Crystals that contain indium: mean nearest-neighbour distance and density

For 16 crystals that contain indium, we collect here the mean nearest-neighbour distance and density as obtained from MACE-MPA-0 calculations carried out in MACE 0.3.16. Unlike the other columns, the mean atomic mass is fixed by the formula and needs no calculation.

```
crystal,structure,mean atomic mass (u),mean nearest-neighbour distance (Å),density (g/cm³)
AlInAu6,P4/mmm,165,2.8874,15.198
GaInTe2,R-3m,110,3.0376,6.429
In5Sb2As3,Imm2,104,2.7164,5.376
AlIn5Sb5P,Cm,103,2.7111,5.165
TaNbIn2Se4,P-6m2,102,2.6919,7.005
In2Ge2Te4S,Cm,102,2.7140,5.503
AlGaInSb3,P-4m2,96,2.7206,5.019
In2BrCl,P4/mmm,86,3.4073,4.614
Zn2InAgSe4,Cm,84,2.5241,5.279
TiIn,CsCl type,81,2.9347,6.942
Ga5In3As8,Cm,81,2.5245,5.174
Ga3InAs4,R3m,78,2.5062,5.141
GaInAg2S4,Ama2,66,2.3904,4.596
InAlN2,Cm,42,1.9655,5.380
YSc2Al2InN6,C2,36,2.1303,5.275
AlIn2B3N6,Cm,31,1.6263,4.620
```

Crystals with a higher mean atomic mass tend to have a larger mean nearest-neighbour distance as well. An example of an exception is provided by In5Sb2As3 and In2BrCl. The mean atomic mass is higher for In5Sb2As3 (104 u) than for In2BrCl (86 u), but the mean nearest-neighbour distance is smaller for In5Sb2As3, at 2.7164 Å against 3.4073 Å. AlIn5Sb5P and TiIn form one more exception. The mean atomic mass is higher for AlIn5Sb5P (103 u) than for TiIn (81 u), whereas the mean nearest-neighbour distance of AlIn5Sb5P is smaller, with 2.7111 Å against 2.9347 Å for TiIn. Among these crystals, In2BrCl has the largest mean nearest-neighbour distance, at 3.4073 Å, while AlIn2B3N6 has the smallest, at 1.6263 Å.